Calculations with HSEsol+SOC in the unnamed code yield the density and volume per atom for 7 crystals that contain vanadium. These values make up the table.

```
crystal,density (g/cm³),volume per atom (Å³)
V5Mo3 (P4/mmm),8.4,13.485
VPt2 (Immm),17.6,13.896
VPdPt (Pmmm),14.2,13.730
Ti2V (Cmcm),5.3,15.290
TiVCN (P4mm),5.8,8.927
VPd2 (Immm),10.7,13.601
VPdPt (Pmmn),14.2,13.753
```

Of all crystals in the table, Ti2V has the largest volume per atom, at 15.290 Å³. The smallest volume per atom belongs to TiVCN, at 8.927 Å³. The density does not follow the volume per atom in any evident way. Dividing the mean atomic mass by the volume per atom gives the density. If the mass is in u and the volume in Å³, the ratio must be multiplied by 1.6605 to obtain g/cm³. Similar volumes per atom need not mean similar densities. For V5Mo3 and VPdPt (Pmmm) the volume per atom is 13.485 Å³ and 13.730 Å³, while the density is 8.4 g/cm³ and 14.2 g/cm³.